## Computed band gaps for a set of crystals that contain nitrogen

Below we give the band gaps for 6 crystals that contain nitrogen, as calculated with PBE in FLEUR MaX-R8.1. A preceding relaxation with r2SCAN provides the crystal structures used here. The mean atomic mass does not come from the calculations but follows directly from the formula. The results do not establish that every crystal here can be made, and some are known only from calculations.

```
crystal,mean atomic mass (u),band gap (eV)
BN (zinc blende),12.4,4.469
Al3Ga2InN6 (P31m),34.9,2.191
Al3P2N (P3m1),26.2,0.178
Hf3Nb5N8 (Amm2),69.5,0.000
AlWCN (P3m1),59.2,0.000
Ti4Mo2CN (P-3m1),51.2,0.000
```

The mean atomic mass and the band gap run in opposite directions: where the mean atomic mass is higher, the band gap is usually smaller. One exception is Al3Ga2InN6: its mean atomic mass is higher than that of Al3P2N (34.9 u against 26.2 u), yet its band gap is larger (2.191 eV against 0.178 eV).